### Properties of point defects in crystals that contain indium: change in volume per atom and distance to the site's neighbours

Calculations with r2SCAN+rVV10 in the unnamed plane-wave code supplied the change in volume per atom and distance to the site's neighbours shown below for 11 point defects in crystals that contain indium.

| crystal | crystal structure | defect | change in volume (%) | mean distance to neighbours (Å) |
|---|---|---|---|---|
| Ga3InO6 | Cm | 16.7% Si | 0.72 | 1.66 |
| AlIn3P4 | P-42m | Pb-doped, −2.4% biaxial strain in the (001) plane, cell of 32 atoms | 2.01 | 2.68 |
| GaIn3Sb4 | I-42m | Pb-doped, cell of 32 atoms | 2.63 | 2.94 |
| ScAlGaInO6 | R3 | Hg-doped, cell of 40 atoms | 3.53 | 2.24 |
| Ga2In2Se3S | P3m1 | Cd-doped, cell of 32 atoms | 0.35 | 2.65 |
| Ga3In3SbAs5 | P3m1 | Te-doped, cell of 48 atoms | 1.71 | 2.79 |
| InSe | R3m | 25% Pd | −8.90 | 2.70 |
| AlIn3N4 | P-43m | Fe-doped, cell of 32 atoms | 0.72 | 1.98 |
| GaInSbAs | Pmm2 | Zn-doped, cell of 32 atoms | −0.49 | 2.55 |
| Ga5In2As2P5 | R3m | 16.7% Se | 0.65 | 2.54 |
| InGaZnO4 | R3m | Sb-doped, cell of 28 atoms | 1.93 | 2.27 |

Of the crystals listed, Hg-doped ScAlGaInO6 has the largest change in volume per atom, at 3.53 %, and InSe with 25% Pd the smallest, at −8.90 %. Within this set, knowing the change in volume per atom of a crystal says little about its distance to the site's neighbours.